Results for films that contain aluminium: surface energy and mean nearest-neighbour distance

Listed below are the surface energy and mean nearest-neighbour distance of 13 films that contain aluminium. All values were calculated at the MACE-MPA-0 level, with MACE used throughout.

| crystal | crystal structure | film | surface energy (J/m²) | mean nearest-neighbour distance (Å) |
|---|---|---|---|---|
| Al5Ag(100) | C2/m | 7.0 Å | 0.70 | 2.8342 |
| GaAlSb2(010) | Cm | 8.4 Å | 0.30 | 2.7555 |
| Al3Ir(111) | Cu3Au type | 11.1 Å | 0.88 | 2.6868 |
| LuAlNiRe(110) | F-43m | 8.9 Å | 1.19 | 2.5638 |
| Al3Ru2(001) | I4/mmm | 14.2 Å | 1.45 | 2.5415 |
| Al2BiAs(11-20) | P3m1 | 6.4 Å | 0.26 | 2.5366 |
| ZnAlPd(110) | half-Heusler | 6.2 Å | 0.88 | 2.5217 |
| Al2SbP(11-20) | P3m1 | 4.1 Å | 0.45 | 2.3980 |
| Al2AsP(11-20) | P3m1 | 5.9 Å | 0.66 | 2.3590 |
| Al3AsP2(11-20) | P3m1 | 3.9 Å | 0.69 | 2.3302 |
| AlInO3(10-10) | P6_3/mmc | 8.5 Å | 0.88 | 1.9217 |
| Al2PN(11-20) | P3m1 | 3.5 Å | 0.62 | 1.9155 |
| AlBN2(11-20) | R3m | 8.6 Å | 1.02 | 1.5999 |

The highest surface energy in the table is found for Al3Ru2(001) (1.45 J/m²), and the lowest for Al2BiAs(11-20) (0.26 J/m²). For the crystals listed, the mean nearest-neighbour distance does not follow the surface energy in any evident way. When the crystals are divided according to whether they contain arsenic, mean surface energies of 0.54 J/m² (for the 3 that do) and 0.84 J/m² (for the others) are found.